The table lists transverse speed of sound and maximum zone-centre phonon frequency without LO shift for 9 crystals that contain platinum. All values were calculated with PBEsol in the unnamed code.

| crystal | structure | transverse speed of sound (km/s) | max. phonon at Γ, no LO shift (cm⁻¹) |
|---|---|---|---|
| Al2NiPt | I4/mmm | 2.232 | 352.27 |
| Al6Ni3PtRu2 | P4/mmm | 3.322 | 400.24 |
| TaPt3 | Cu3Au type | 1.988 | 161.95 |
| PtSe | P4_2/mmc | 1.472 | 284.73 |
| PtIrSi | half-Heusler | 2.511 | 368.95 |
| Be2PtRu | P4/mmm | 3.080 | 502.38 |
| CuAgPt | half-Heusler | 1.508 | 230.56 |
| AlPt3 | Cu3Au type | 2.482 | 221.97 |
| PtRhSi | half-Heusler | 2.624 | 360.98 |

The transverse speed of sound and the maximum zone-centre phonon frequency without LO shift mostly rise together. Where the transverse speed of sound is higher, the maximum zone-centre phonon frequency without LO shift is usually higher too. TaPt3 and PtSe are an example of an exception. Although the transverse speed of sound of TaPt3 is higher, at 1.988 km/s against 1.472 km/s, its maximum zone-centre phonon frequency without LO shift is lower, at 161.95 cm⁻¹ against 284.73 cm⁻¹. The maximum zone-centre phonon frequency without LO shift ranges from 161.95 cm⁻¹ for TaPt3 to 502.38 cm⁻¹ for Be2PtRu. PtIrSi and AlPt3 stand close together in transverse speed of sound, at 2.511 km/s and 2.482 km/s. In maximum zone-centre phonon frequency without LO shift they are clearly apart, at 368.95 cm⁻¹ and 221.97 cm⁻¹.